Calculated volume per atom and formation energy of crystals that contain carbon

For 8 crystals that contain carbon, the volume per atom and formation energy were calculated with PBE, using SIESTA, and the results are collected in the following table.

| crystal | structure | volume per atom (Å³) | formation energy (eV/atom) |
|---|---|---|---|
| VC | rock salt | 9.04 | -0.53 |
| Ti2VC3 | Immm | 9.78 | -0.80 |
| ZrVC2 | R-3m | 10.99 | -0.65 |
| TiC | P6_3/mmc | 12.17 | -0.68 |
| LaYRe4Si2C2 | Amm2 | 16.21 | -0.47 |
| SnC | P6_3mc | 16.84 | 0.84 |
| Ti3Ge3SnC | Cm | 17.19 | -0.10 |
| SnGeSiC | P3m1 | 19.39 | 0.42 |

In general, the formation energy increases with the volume per atom, although the correspondence is not strict. TiC departs from this tendency. Its volume per atom is larger than that of VC (12.17 Å³ against 9.04 Å³), yet its formation energy is lower (-0.68 eV/atom against -0.53 eV/atom). The 3 crystals that contain tin have a mean formation energy of 0.39 eV/atom, compared with -0.63 eV/atom for the remainder. Of the crystals listed, SnC has the highest formation energy, at 0.84 eV/atom, and Ti2VC3 the lowest formation energy, at -0.80 eV/atom.